This entry collects maximum atomic spin moment, density and mean nearest-neighbour distance of 8 crystals of space group Amm2, each obtained with PBEsol in VASP 6.6.1.

| crystal | max. spin moment of an atom (μB) | density (g/cm³) | mean nearest-neighbour distance (Å) |
|---|---|---|---|
| GdYGe2 | 6.85 | 7.282 | 2.80 |
| Co3Pt2Re3 | 1.36 | 17.704 | 2.57 |
| Co5Pd | 1.73 | 9.945 | 2.44 |
| Co5RhW2 | 0.44 | 13.624 | 2.49 |
| Fe3Co2Ni7 | 2.75 | 9.112 | 2.45 |
| CrW2As2C | 0.64 | 12.013 | 2.31 |
| Fe6Co2NiPt3 | 2.72 | 12.497 | 2.49 |
| Eu2Rh4Si3As | 6.45 | 8.651 | 2.52 |

In general, the maximum atomic spin moment is smaller where the density is higher. Compare Co3Pt2Re3 with Co5RhW2: the density is 17.704 g/cm³ against 13.624 g/cm³, while the maximum atomic spin moment is 1.36 μB against 0.44 μB, so the maximum atomic spin moment of Co3Pt2Re3 is larger despite its higher density. The maximum atomic spin moment ranges from 0.44 μB for Co5RhW2 to 6.85 μB for GdYGe2.